### Band gap, density and volume per atom of crystals that contain chlorine

We calculated the band gap, density and volume per atom of 9 crystals that contain chlorine with PW91, using GPAW, and collect the values below. The mean atomic mass column is computed from the chemical formula alone.

| crystal | band gap (eV) | mean atomic mass (u) | density (g/cm³) | volume per atom (Å³) |
|---|---|---|---|---|
| KCl (rock salt) | 5.1 | 37.27 | 1.94 | 31.89 |
| Sr2P2CCl2 (C2/m) | 1.6 | 45.73 | 2.76 | 27.47 |
| SrClF (P4/nmm) | 6.0 | 47.36 | 3.89 | 20.23 |
| SnClF (P4/nmm) | 2.5 | 57.72 | 4.78 | 20.03 |
| BaClF (P4/nmm) | 5.5 | 63.93 | 4.44 | 23.92 |
| Cs2HfCl6 (Fm-3m) | 4.2 | 73.00 | 3.55 | 34.13 |
| CsCl (CsCl type) | 5.1 | 84.18 | 3.82 | 36.63 |
| CsCl (rock salt) | 4.9 | 84.18 | 3.19 | 43.87 |
| PbClF (P4/nmm) | 3.4 | 87.22 | 6.96 | 20.82 |

Of all entries, SrClF has the largest band gap, 6.0 eV, and Sr2P2CCl2 the smallest, 1.6 eV. Knowing the band gap of a crystal here says little about its volume per atom.